We calculated work function, surface energy and density of states near the Fermi level for 17 films that contain silicon with PBEsol in SIESTA 5.4.2, and the results are collected in the table below.

| crystal | crystal structure | film | work function (eV) | surface energy (J/m²) | DOS within 0.2 eV of the Fermi level (states/eV per atom) |
|---|---|---|---|---|---|
| WMoSi4(100) | C2/m | 11.7 Å | 4.44 | 2.83 | 0.41 |
| HfSi(100) | Pnma | 10.2 Å | 2.47 | 2.80 | 0.47 |
| WMo3Si8(010) | Immm | 11.7 Å | 4.40 | 2.78 | 0.36 |
| MoSi2(001) | I4/mmm | 7.8 Å | 4.38 | 2.69 | 0.47 |
| AlCo2Si2(10-10) | P-3m1 | 10.2 Å | 4.63 | 2.69 | 0.49 |
| WSiC2(11-20) | P6_3mc | 6.2 Å | 4.70 | 2.32 | 0.39 |
| NiSi(001) | Pnma | 11.0 Å | 4.28 | 2.30 | 0.37 |
| CaCo2Si2(100) | I4/mmm | 11.5 Å | 3.81 | 2.15 | 0.59 |
| TiSi2(001) | Cmcm | 5.3 Å | 4.33 | 2.02 | 0.50 |
| TiSiGe(110) | F222 | 6.3 Å | 4.61 | 1.89 | 0.47 |
| PtSi(001) | Pnma | 11.8 Å | 4.71 | 1.88 | 0.29 |
| Pt2SiGe(010) | P2_1/m | 5.5 Å | 4.77 | 1.67 | 0.45 |
| PdPtSi2(100) | Pmn2_1 | 3.6 Å | 4.91 | 1.58 | 0.64 |
| NiRuSi4(100) | C2/m | 6.2 Å | 5.04 | 1.52 | 0.46 |
| Ti2SiGe(100) | C2/m | 8.7 Å | 3.49 | 1.32 | 0.75 |
| Si3C(11-20) | R3m | 6.8 Å | 4.71 | 1.19 | 0.33 |
| CaSi2(11-20) | R-3m | 7.7 Å | 3.35 | 1.05 | 0.29 |

For surface energy, the range runs from 1.05 J/m² for CaSi2(11-20) up to 2.83 J/m² for WMoSi4(100). We could not find any clear link between surface energy and work function in these results. WMoSi4(100) and HfSi(100) have nearly the same surface energy (2.83 J/m² and 2.80 J/m²), but their values for work function differ clearly: 4.44 eV against 2.47 eV.